## The surface energy and mean nearest-neighbour distance of films that contain cobalt

Calculations with PET-OMat-S in UPET 0.3.1 give the surface energy and mean nearest-neighbour distance for each of the 11 films that contain cobalt in the table.

| crystal | crystal structure | film | surface energy (J/m²) | mean nearest-neighbour distance (Å) |
|---|---|---|---|---|
| NaCoO2(11-20) | R-3m | 5.8 Å | 1.07 | 2.000 |
| CoNiPt2Si2(11-20) | R3m | 3.8 Å | 1.69 | 2.284 |
| CoSi2(110) | fluorite | 11.4 Å | 1.64 | 2.307 |
| CoCuSi4(11-20) | R-3m | 7.7 Å | 1.11 | 2.323 |
| CoCu(11-20) | WC type | 7.4 Å | 1.95 | 2.385 |
| MnCo3(110) | P4/mmm | 7.9 Å | 2.24 | 2.403 |
| LuMnCoSi2(100) | I-4m2 | 5.8 Å | 1.99 | 2.409 |
| CoNiPt(100) | P4/nmm | 5.3 Å | 2.00 | 2.428 |
| Al2CoNi(110) | P4/mmm | 6.0 Å | 1.77 | 2.443 |
| Co2NiMo2(110) | I4/mmm | 5.5 Å | 2.62 | 2.478 |
| CoPt(110) | P4/mmm | 3.8 Å | 2.12 | 2.508 |

Of the crystals in the table, Co2NiMo2(110) has the highest surface energy (2.62 J/m²) and NaCoO2(11-20) has the lowest surface energy (1.07 J/m²). On the whole, the surface energy and the mean nearest-neighbour distance rise together: where the surface energy is higher, the mean nearest-neighbour distance is mostly larger too. Compare MnCo3(110) with Al2CoNi(110): the surface energy is higher for MnCo3(110) (2.24 J/m²) than for Al2CoNi(110) (1.77 J/m²), while the mean nearest-neighbour distance of MnCo3(110) (2.403 Å) is smaller than that of Al2CoNi(110) (2.443 Å). This is an exception to the tendency. The comparison of CoNiPt2Si2(11-20) with CoCuSi4(11-20) shows the same kind of departure. Although CoNiPt2Si2(11-20) has a higher surface energy than CoCuSi4(11-20) (1.69 J/m² versus 1.11 J/m²), its mean nearest-neighbour distance is smaller, 2.284 Å as opposed to 2.323 Å.